Table of formation energy, density and mean nearest-neighbour distance: crystals that contain lithium

vdW-DF-cx calculations in SIESTA gave the formation energy, density and mean nearest-neighbour distance listed here for 13 crystals that contain lithium.

| crystal | structure | formation energy (eV/atom) | density (g/cm³) | mean nearest-neighbour distance (Å) |
|---|---|---|---|---|
| Li2ZrO3 | C2/c | −3.02 | 4.163 | 2.1050 |
| Li2TiWO6 | R3 | −2.69 | 5.595 | 1.8877 |
| LiNbAlSbO6 | Pm | −2.49 | 4.818 | 1.9277 |
| LiGaO2 | Cmmm | −2.07 | 3.922 | 1.8924 |
| Li2ZnO2 | P2_1/c | −1.75 | 3.573 | 1.9265 |
| Li2TlSe2 | I4/mmm | −0.80 | 5.564 | 2.7691 |
| BaLiH3 | cubic perovskite | −0.69 | 3.860 | 2.1585 |
| NaLi2Sb | Heusler | −0.61 | 3.254 | 2.9735 |
| Li3Hg | Fm-3m | −0.33 | 5.494 | 2.7907 |
| Li2CuAs | Heusler | −0.30 | 4.673 | 2.6003 |
| LiCdBi | half-Heusler | −0.19 | 6.890 | 2.9510 |
| CaLi2 | cubic Laves | −0.03 | 1.071 | 3.2701 |
| LiLuCu2 | Heusler | −0.03 | 7.913 | 2.7615 |

At the extremes of mean nearest-neighbour distance stand CaLi2 with 3.2701 Å and Li2TiWO6 with 1.8877 Å. The formation energy mostly rises with the mean nearest-neighbour distance: a larger mean nearest-neighbour distance tends to come with a higher formation energy. The trend fails for NaLi2Sb against LiLuCu2. With the larger mean nearest-neighbour distance (2.9735 Å against 2.7615 Å), NaLi2Sb has the lower formation energy (−0.61 eV/atom against −0.03 eV/atom).